### Overview of density of states near the Fermi level, outward shift of the neighbours, maximum shift of a host atom and defect formation energy in point defects in crystals that contain ruthenium

For 8 point defects in crystals that contain ruthenium, the table gives the density of states near the Fermi level, outward shift of the neighbours, maximum shift of a host atom and defect formation energy calculated with r2SCAN+SOC in the unnamed plane-wave code.

```
crystal,crystal structure,defect,DOS within 0.4 eV of the Fermi level (states/eV per atom),mean outward shift of neighbours (Å),max. shift of a host atom (Å),defect formation energy (eV)
Sc3AuRu2,P4/mmm,"Au-on-Ru antisite, cell of 24 atoms",0.4,0.06,0.1,-0.33
AlRu,CsCl type,"Ru vacancy, cell of 31 atoms",0.7,0.02,0.0,0.27
LiZn2Ru,Heusler,"Ru-on-Li antisite, cell of 32 atoms",0.6,0.00,0.0,0.73
Al4Co2CuRu,I4/mmm,"Cu-on-Ru antisite, cell of 32 atoms",0.4,0.01,0.0,1.13
Al3Ru4Mo,I4/mmm,"Ru-on-Mo antisite, cell of 32 atoms",0.5,0.00,0.0,1.64
V15Ru,Pm-3m,"V vacancy (site 4 of 4), cell of 31 atoms",1.3,-0.13,0.2,2.73
Al3Rh2Ru,P4/mmm,"Ru-on-Al antisite (14-fold site), cell of 24 atoms",0.4,0.01,0.1,3.24
Nb3Ru,P4/mmm,"Ru vacancy, cell of 31 atoms",0.7,-0.05,0.1,3.61
```

The highest defect formation energy in the table belongs to the Ru vacancy in Nb3Ru (3.61 eV), the lowest to the Au-on-Ru antisite in Sc3AuRu2 (-0.33 eV). As a rule, a higher defect formation energy goes with a smaller outward shift of the neighbours in this table, though not in every case. Against the tendency, the Ru-on-Al antisite in Al3Rh2Ru has a higher defect formation energy than the Ru-on-Li antisite in LiZn2Ru (3.24 eV against 0.73 eV) and still an outward shift of the neighbours that is larger, 0.01 Å against 0.00 Å.

For the defect energies, the defects are neutral and the reference for exchanged atoms is the pure elements.